Below are the bulk modulus, mean nearest-neighbour distance and Young's modulus of 8 crystals of space group P4mm. All values were calculated with PET-OMAD-S using UPET.

| crystal | bulk modulus (GPa) | mean nearest-neighbour distance (Å) | Young's modulus (GPa) |
|---|---|---|---|
| WMoSi2Ge2 | 192.70 | 2.6207 | 352.2 |
| Ti2CuAu | 141.21 | 2.6578 | 172.8 |
| TiAlCu2 | 127.14 | 2.5275 | 98.3 |
| Hf2Si2PCl | 126.14 | 2.6024 | 202.4 |
| Ti2ZnN2 | 105.36 | 1.9677 | 82.6 |
| Y2Zn2AuPt | 96.32 | 2.8408 | 70.6 |
| Li2Cu2TeSe | 45.48 | 2.5945 | 49.1 |
| K2Ca2SbAs | 20.09 | 3.1287 | 25.8 |

- Where the Young's modulus is higher, the bulk modulus tends to be higher too.
- Hf2Si2PCl and Ti2CuAu go against this tendency. The Young's modulus of Hf2Si2PCl is higher (202.4 GPa against 172.8 GPa), but its bulk modulus is lower (126.14 GPa against 141.21 GPa).
- Of all entries, WMoSi2Ge2 has the highest Young's modulus, at 352.2 GPa, and K2Ca2SbAs the lowest, at 25.8 GPa.